### Films with (001) faces: calculated electron affinity and minimum direct gap

The electron affinity and minimum direct gap of 10 films with (001) faces have been calculated with optB88-vdW, using CP2K 2026.2. The results are collected in the following table. The crystal structures had been relaxed with PBEsol before these calculations were made.

| crystal | crystal structure | film | electron affinity (eV) | minimum direct gap (eV) |
|---|---|---|---|---|
| Bi2O3(001) | P-42_1c | 11.1 Å | 5.0 | 1.93 |
| TiGeO4(001) | P2_1/c | 4.9 Å | 4.9 | 2.54 |
| TaAlTeO3(001) | – | 10 Å, Te at the surface | 4.4 | 0.38 |
| ScInO3(001) | C2/m | 6.6 Å | 4.2 | 2.90 |
| NbGaO4(001) | C2/m | 6.3 Å | 3.5 | 3.85 |
| Al2Si2O7(001) | C2/c | 4.4 Å | 2.7 | 3.84 |
| Ba2ICl3(001) | – | 9 Å, I at the surface | 2.4 | 4.26 |
| Ba2BrCl3(001) | – | 9 Å, Br at the surface | 2.1 | 4.96 |
| Li2CO3(001) | C2/c | 8.4 Å | 1.3 | 5.26 |
| CsCl(001) | – | 14 Å, Cs at the surface | 1.3 | 4.63 |

For Li2CO3(001) a minimum direct gap of 5.26 eV was obtained, the largest in the set, and for TaAlTeO3(001) one of 0.38 eV, the smallest. Crystals with a larger electron affinity tend to have a smaller minimum direct gap. An exception is found in Bi2O3(001) and TaAlTeO3(001): the electron affinity of Bi2O3(001) is larger (5.0 eV against 4.4 eV), yet its minimum direct gap is larger (1.93 eV against 0.38 eV). A mean minimum direct gap of 4.62 eV is found for the 3 crystals that contain chlorine, compared with 2.96 eV for the rest.